For this exercise we took 8 sheets that contain germanium and calculated their minimum direct gap and mean nearest-neighbour distance with optB88-vdW, using CP2K. The results are in the table.

```
crystal              form  minimum direct gap (eV)  mean nearest-neighbour distance (Å)
Ge2SeS           2 layers                      1.5                               2.5145
GeSe         single layer                      2.6                               2.5842
GeSb2Te2S2   single layer                      0.5                               2.8433
Ge5Pb3Se5S3  single layer                      1.1                               2.6150
Ge5Sn3Se5S3  single layer                      1.3                               2.5938
GeSnS4       single layer                      1.1                               2.4949
GeBiSbTe4    single layer                      0.6                               3.0455
GeSnBi4Te8   single layer                      0.5                               3.0715
```

Looking down the mean nearest-neighbour distance column, we found the largest value for GeSnBi4Te8 (3.0715 Å) and the smallest for GeSnS4 (2.4949 Å). The mean nearest-neighbour distance and the minimum direct gap tended to move in opposite directions. Crystals whose mean nearest-neighbour distance was larger mostly had a minimum direct gap that was smaller. The trend breaks for GeSe and GeSnS4. Although the mean nearest-neighbour distance of GeSe is larger (2.5842 Å, compared with 2.4949 Å for GeSnS4), the minimum direct gap of GeSe is larger (2.6 eV, compared with 1.1 eV). With a mean nearest-neighbour distance of 2.5842 Å, GeSe was almost level with Ge5Sn3Se5S3 at 2.5938 Å. The minimum direct gap, however, was 2.6 eV for GeSe and 1.3 eV for Ge5Sn3Se5S3.